## Computed effective electron mass and effective hole mass across crystals that contain zinc

This brief covers 10 crystals that contain zinc. Their effective electron mass and effective hole mass were calculated with PBEsol+U, run in VASP. Before the calculations, the structures were relaxed using r2SCAN. Mean atomic masses are given for reference and follow from the formulae.

<table>
<tr><th>crystal</th><th>structure</th><th>electron mass (mₑ)</th><th>hole mass (mₑ)</th><th>mean atomic mass (u)</th></tr>
<tr><td>Zn2Cd4Se3S3</td><td>P3m1</td><td>0.1</td><td>0.3</td><td>76.12</td></tr>
<tr><td>Zn2BeSe2S</td><td>P3m1</td><td>0.2</td><td>0.3</td><td>54.96</td></tr>
<tr><td>Zn2SeS</td><td>R3m</td><td>0.2</td><td>0.4</td><td>60.45</td></tr>
<tr><td>MgZnSeS</td><td>P3m1</td><td>0.2</td><td>0.5</td><td>50.18</td></tr>
<tr><td>Zn5CdS6</td><td>P3m1</td><td>0.2</td><td>0.6</td><td>52.64</td></tr>
<tr><td>Li2ZnSnS4</td><td>Pc</td><td>0.4</td><td>0.7</td><td>40.78</td></tr>
<tr><td>SrZn2O3</td><td>Immm</td><td>0.3</td><td>1.1</td><td>44.40</td></tr>
<tr><td>Zn3WN4</td><td>Pmn2_1</td><td>0.9</td><td>1.4</td><td>54.50</td></tr>
<tr><td>Zn6WMoN8</td><td>Pm</td><td>1.5</td><td>1.4</td><td>49.01</td></tr>
<tr><td>ZnAl2O4</td><td>spinel</td><td>0.4</td><td>1.4</td><td>26.19</td></tr>
</table>

Splitting the table, the 6 crystals that contain sulfur give a mean effective hole mass of 0.5 mₑ, and the rest give 1.3 mₑ. The effective electron mass and the effective hole mass broadly move together: crystals with a larger effective electron mass generally have a larger effective hole mass. Li2ZnSnS4 and SrZn2O3 run against this: Li2ZnSnS4 has the larger effective electron mass (0.4 mₑ against 0.3 mₑ), yet its effective hole mass is smaller, 0.7 mₑ against 1.1 mₑ.